Distance to the site's neighbours and change in volume per atom of point defects in crystals that contain selenium

For 6 point defects in crystals that contain selenium, the table gives the distance to the site's neighbours and change in volume per atom, as calculated with PBEsol in Quantum ESPRESSO 7.5.

```
crystal   crystal structure                      defect  mean distance to neighbours (Å)  change in volume (%)
La4Se3O4               Amm2  Sb-doped, cell of 33 atoms                            3.339                   1.1
Pb2SeS               P4/mmm  Br-doped, cell of 32 atoms                            3.193                   1.4
CdPb4Se5             I4/mmm                      25% Al                            2.835                  -6.2
Cd5Te4Se                R3m                    8.33% Sb                            2.741                  -0.3
Cd3Se2S                P3m1  Al-doped, cell of 36 atoms                            2.429                  -0.3
VTl3Se4               I-43m                       25% P                            2.296                  -7.4
```

The change in volume per atom tends to be larger where the distance to the site's neighbours is larger. This does not hold for CdPb4Se5 with 25% Al and Al-doped Cd3Se2S. The distance to the site's neighbours of CdPb4Se5 with 25% Al, 2.835 Å, exceeds the 2.429 Å of Al-doped Cd3Se2S, but the change in volume per atom of CdPb4Se5 with 25% Al is smaller: -6.2 % against -0.3 %. The change in volume per atom is largest for Br-doped Pb2SeS (1.4 %) and smallest for VTl3Se4 with 25% P (-7.4 %).